## Table of volume per atom and density for crystals of space group C2

The table lists volume per atom and density for 11 crystals of space group C2, calculated with PET-OMat-S+D3(BJ) in UPET.

| crystal | volume per atom (Å³) | density (g/cm³) |
|---|---|---|
| TaNbN2 | 10.8 | 11.6 |
| Hg3TeS2 | 26.2 | 8.4 |
| AlGa3Bi2Sb2 | 30.5 | 6.1 |
| Ga2Cu2Se3S | 20.8 | 5.3 |
| ZrHfSn2Se8 | 29.8 | 5.3 |
| Cd6TeS5 | 26.6 | 5.0 |
| AlGa2In2P5 | 22.2 | 4.1 |
| Cu4SiCS6 | 17.3 | 3.9 |
| Nb2ZnCdS7 | 23.5 | 3.8 |
| SeS2 | 23.7 | 3.3 |
| Li3AlGa2S6 | 18.6 | 2.8 |

The table shows no clear relation between density and volume per atom. Mean atomic mass in u divided by volume per atom in Å³ gives the density once multiplied by 1.6605, which yields g/cm³.